Shear modulus, band gap and mean nearest-neighbour distance of crystals that contain arsenic

Here we list shear modulus, band gap and mean nearest-neighbour distance for 7 crystals that contain arsenic. The calculations used r2SCAN+D4 and were run in VASP 6.6.1. Unlike the other values, the mean atomic mass does not come from the calculations. It is fixed by the formula.

```
crystal       structure  shear modulus (GPa)  band gap (eV)  mean atomic mass (u)  mean nearest-neighbour distance (Å)
In2AsP             R-3m                   36          0.000                  83.9                               2.7652
As2Se3             C2/m                   20          0.789                  77.4                               2.4821
AlGaIn2As2P2       Pmm2                   39          1.208                  67.3                               2.4463
AlB2AsP2          I-4m2                   98          0.875                  30.9                               2.0826
AlGaIn2As4         Pmm2                   37          0.804                  78.3                               2.5057
GaAlAs2            P3m1                   45          1.252                  61.6                               2.4447
Ga2AsN            P-4m2                   64          0.000                  57.1                               2.1320
```

As a rule of thumb, a higher shear modulus comes with a smaller mean nearest-neighbour distance in this table. Some crystals do not follow it. The trend does not hold for In2AsP and As2Se3. Shear modulus: 36 GPa for In2AsP, 20 GPa for As2Se3. Mean nearest-neighbour distance: 2.7652 Å for In2AsP, 2.4821 Å for As2Se3. So In2AsP has the higher shear modulus, but its mean nearest-neighbour distance is larger. The shear modulus is highest for AlB2AsP2 and lowest for As2Se3. The values are 98 GPa and 20 GPa.

Whether a crystal can be made is not shown by these calculations. Some entries are known only in theory.